The table below collects the mean nearest-neighbour distance and maximum zone-centre phonon frequency without LO shift for 18 crystals of space group Imm2 that contain arsenic, computed with PET-MAD-S 1.6 in UPET 0.3.1. One column doesn't come from the calculations at all. The mean atomic mass follows directly from each formula.

```
crystal       mean nearest-neighbour distance (Å)  mean atomic mass (u)  max. phonon at Γ, no LO shift (cm⁻¹)
GaIn4Sb3As2                                 2.636                   104                                 229.6
AlIn2SbAs2                                  2.602                    88                                 330.1
GaIn2As3                                    2.520                    87                                 241.3
AlGa2SbAs2                                  2.504                    73                                 354.8
Al2Ga3Sb2As3                                2.501                    73                                 359.5
AlGaInAs3                                   2.494                    73                                 364.2
Al3In2As3P2                                 2.462                    60                                 417.7
Hf3Si3As8                                   2.460                    87                                 390.2
Al2GaAs3                                    2.457                    58                                 355.5
Ga5As4P                                     2.420                    68                                 344.0
In2BSb2As                                   2.402                    93                                 538.3
AlGa2As2P                                   2.402                    58                                 405.6
AlGaAsP3                                    2.391                    44                                 411.9
Al5As2P3                                    2.388                    38                                 447.9
Al3AsP2                                     2.385                    36                                 429.6
AlIn2As2N                                   2.332                    70                                 445.6
Al6InAs2N5                                  2.006                    35                                 731.0
In2BAsN2                                    1.860                    57                                 928.4
```

On the whole, mean nearest-neighbour distance and maximum zone-centre phonon frequency without LO shift pull in opposite directions, in the sense that crystals whose mean nearest-neighbour distance is larger mostly have a lower maximum zone-centre phonon frequency without LO shift. Take AlGaInAs3 and Ga5As4P, though. The mean nearest-neighbour distance of AlGaInAs3 is larger, 2.494 Å to 2.420 Å, but its maximum zone-centre phonon frequency without LO shift, at 364.2 cm⁻¹, is higher than the 344.0 cm⁻¹ of Ga5As4P. If we take just the 3 crystals that contain nitrogen, their maximum zone-centre phonon frequency without LO shift averages 701.7 cm⁻¹, against 374.7 cm⁻¹ for the other crystals. Of all the crystals here, In2BAsN2 gives the highest maximum zone-centre phonon frequency without LO shift, 928.4 cm⁻¹, and GaIn4Sb3As2 the lowest maximum zone-centre phonon frequency without LO shift, 229.6 cm⁻¹.